# Comparing net spin moment per atom and density across crystals that contain fluorine

We calculated net spin moment per atom and density for 8 crystals that contain fluorine. The method was PBEsol and the program was Quantum ESPRESSO 7.5. The results are collected in the table below. Unlike the other columns, the mean atomic mass was not computed. It is simply read off from the formula.

```
crystal	structure	mean atomic mass (u)	net moment per atom (μB)	density (g/cm³)
CrF2	P2_1/c	30.0	1.3	3.853
LiVF4	I4_1/a	22.3	0.3	3.909
LiVF3	R-3	23.0	0.0	3.767
MnNiF4	P4/nbm	31.6	0.5	4.756
CaLiCrF6	P-31c	23.7	0.3	3.237
CsRbMnF6	F-43m	43.0	0.3	3.888
AlCoF5	Immm	25.8	0.4	3.741
NiF2	rutile	32.2	0.0	4.925
```

Put the net spin moment per atom column next to the mean atomic mass column and no pattern appears. In this set there is no clear link between them.